This table covers 10 crystals of space group R3m. The columns give volume per atom and density of states near the Fermi level, calculated with r2SCAN in VASP 6.6.1.

| crystal | volume per atom (Å³) | DOS within 0.2 eV of the Fermi level (states/eV per atom) |
|---|---|---|
| AlInBi2 | 35.5 | 0.030 |
| ZrTiWC2 | 12.8 | 0.296 |
| InNiAg2Au | 17.0 | 0.402 |
| TiVWC2 | 11.1 | 0.414 |
| Ti5AlRuC3 | 12.6 | 0.425 |
| NbSiC2 | 12.3 | 0.439 |
| CuSbSe2 | 25.8 | 0.463 |
| InBBi2 | 27.4 | 0.492 |
| TaNbSiC | 14.1 | 0.631 |
| CuS | 17.2 | 0.770 |

The volume per atom is largest for AlInBi2 (35.5 Å³) and smallest for TiVWC2 (11.1 Å³). In this table, the volume per atom does not follow the density of states near the Fermi level in any clear way. The mean volume per atom is 12.6 Å³ for the 5 crystals that contain carbon. It is 24.6 Å³ for the rest.